## Crystals of three elements: transverse speed of sound and maximum zone-centre phonon frequency without LO shift

The table gives transverse speed of sound and maximum zone-centre phonon frequency without LO shift of 18 crystals of three elements. These are calculated values, obtained with PET-OMat-S in UPET 0.3.1.

| crystal | structure | transverse speed of sound (km/s) | max. phonon at Γ, no LO shift (cm⁻¹) |
|---|---|---|---|
| Al9CuAg2 | P4/mmm | 1.259 | 309.45 |
| Ag2SnTe3 | Cmc2_1 | 1.365 | 176.17 |
| Fe6PdPt | P4/mmm | 1.883 | 267.95 |
| In2Cu9Sn | P-3m1 | 1.891 | 203.32 |
| In2Ni3Au | P6/mmm | 1.933 | 230.42 |
| In6AsP5 | P3m1 | 2.524 | 314.63 |
| In6AsN5 | P31m | 2.640 | 533.15 |
| ScPdSb | half-Heusler | 2.657 | 209.58 |
| Al2CuAg | R3m | 2.720 | 324.29 |
| Ta3Nb5C8 | P3m1 | 3.128 | 657.94 |
| NbWC | P3m1 | 3.185 | 642.77 |
| TiAl2Co2 | I4/mmm | 3.624 | 318.55 |
| Al2AsP | P3m1 | 3.798 | 403.92 |
| Al2AsP | Pmn2_1 | 3.813 | 411.75 |
| Ta2NbN3 | P-6 | 3.847 | 652.55 |
| VWSi4 | Cmmm | 4.424 | 416.59 |
| Y3Al4N7 | C2/m | 4.440 | 817.52 |
| Li3FeN2 | Ibam | 4.582 | 646.80 |

The maximum zone-centre phonon frequency without LO shift of Y3Al4N7 is the highest in the set (817.52 cm⁻¹). The maximum zone-centre phonon frequency without LO shift of Ag2SnTe3 is the lowest (176.17 cm⁻¹). The trend is positive. Crystals whose transverse speed of sound is higher usually show a higher maximum zone-centre phonon frequency without LO shift.

The trend fails for TiAl2Co2 and In6AsN5. Of the two, TiAl2Co2 has the higher transverse speed of sound, at 3.624 km/s against 2.640 km/s. Yet its maximum zone-centre phonon frequency without LO shift of 318.55 cm⁻¹ is lower than the 533.15 cm⁻¹ of In6AsN5. Grouped by whether they contain nitrogen: mean maximum zone-centre phonon frequency without LO shift is 662.50 cm⁻¹ for the 4 that do and 349.10 cm⁻¹ for those that do not. With 4.424 km/s and 4.440 km/s, VWSi4 and Y3Al4N7 match in transverse speed of sound. In maximum zone-centre phonon frequency without LO shift they differ, at 416.59 cm⁻¹ and 817.52 cm⁻¹.